# Calculated volume per atom and minimum direct gap for crystals that contain oxygen

The values in the following table are volume per atom and minimum direct gap for 7 crystals that contain oxygen, all computed with BLYP+D3 in SIESTA 5.4.2.

```
crystal,structure,volume per atom (Å³),minimum direct gap (eV)
Cs2Rb2Br2O,I4/mmm,42.02,0.2
Rb2K2Br2O,I4/mmm,36.05,0.9
Mg2Zn3Cd2O7,R3m,13.80,0.2
MgZn3O4,Pmm2,12.48,1.4
Al2GaInO6,R3,10.26,3.0
ZnO,rock salt,10.13,2.1
SiO2,rutile,8.18,4.9
```

Broadly, a larger volume per atom comes with a smaller minimum direct gap in this table, although the pattern is not strict. The tendency does not hold for Rb2K2Br2O and Mg2Zn3Cd2O7. Although Rb2K2Br2O has the larger volume per atom, 36.05 Å³ compared with 13.80 Å³, its minimum direct gap of 0.9 eV is larger than the 0.2 eV of Mg2Zn3Cd2O7.